Table of density and mean nearest-neighbour distance for crystals that contain iron

This table covers 9 crystals that contain iron. Listed are density and mean nearest-neighbour distance, calculated at the PBEsol level with VASP.

| crystal | structure | density (g/cm³) | mean nearest-neighbour distance (Å) |
|---|---|---|---|
| GaFeO3 | R32 | 5.89 | 1.916 |
| Mn2Fe2CoNi3 | P4mm | 9.07 | 2.419 |
| FeCN2 | Cmcm | 4.12 | 1.455 |
| Fe3Ni5 | Pm | 8.95 | 2.446 |
| FeNi3 | I4/mmm | 9.10 | 2.463 |
| FeMo | Cmme | 9.50 | 2.486 |
| FeCoPb2O6 | Fm-3m | 9.44 | 2.059 |
| Fe3Ni2Re3 | Amm2 | 14.61 | 2.507 |
| Mn7Fe3Co2 | P-4m2 | 9.17 | 2.413 |

Mean nearest-neighbour distance generally follows density: crystals whose density is higher mostly have a larger mean nearest-neighbour distance. Compare FeCoPb2O6 and Fe3Ni5: FeCoPb2O6 has the higher density (9.44 g/cm³, 8.95 g/cm³), yet its mean nearest-neighbour distance of 2.059 Å is smaller than that of Fe3Ni5, 2.446 Å.